### Calculated mean nearest-neighbour distance and band gap of crystals of space group P1

The table below lists the mean nearest-neighbour distance and band gap of 14 crystals of space group P1, all calculated with AM05 in SIESTA 5.4.2.

| crystal | mean nearest-neighbour distance (Å) | band gap (eV) |
|---|---|---|
| Zr3HfO8 | 2.0800 | 3.60 |
| NbVZnCdO7 | 1.8345 | 2.74 |
| Li4SiGeS6 | 2.2373 | 2.46 |
| K8TiPbO8 | 2.2692 | 1.83 |
| Al5GaSb2As4 | 2.5011 | 1.05 |
| Ag4SiGeS6 | 2.2758 | 0.75 |
| Cu4SiGeS6 | 2.2114 | 0.48 |
| Zr3HfS8 | 2.5173 | 0.48 |
| Si10Ge5Sn | 2.3898 | 0.46 |
| Zr3HfSe8 | 2.6551 | 0.25 |
| MgTiS3 | 2.3675 | 0.19 |
| Sr4Hf4Pb4BiAs | 2.9158 | 0.00 |
| In4As2PN | 2.4002 | 0.00 |
| SiGe | 2.3974 | 0.00 |

- As a loose trend, the band gap is smaller in those crystals whose mean nearest-neighbour distance is larger.
- One pair that breaks the pattern is Al5GaSb2As4 and MgTiS3. Although Al5GaSb2As4 has a larger mean nearest-neighbour distance (2.5011 Å, compared with 2.3675 Å for MgTiS3), its band gap is larger (1.05 eV, compared with 0.19 eV).
- Li4SiGeS6 (2.2373 Å) and Ag4SiGeS6 (2.2758 Å) are a near match in mean nearest-neighbour distance. In band gap, however, they stand well apart, at 2.46 eV and 0.75 eV.
- If the table is split in two, the 3 crystals that contain oxygen average 2.72 eV in band gap, while the remaining ones average 0.56 eV.
- Where only one element changes, going down a group of the periodic table, the band gap drops each time (Zr3HfO8 3.60 eV, Zr3HfS8 0.48 eV, Zr3HfSe8 0.25 eV).

AM05 generally underestimates band gaps compared with measured values.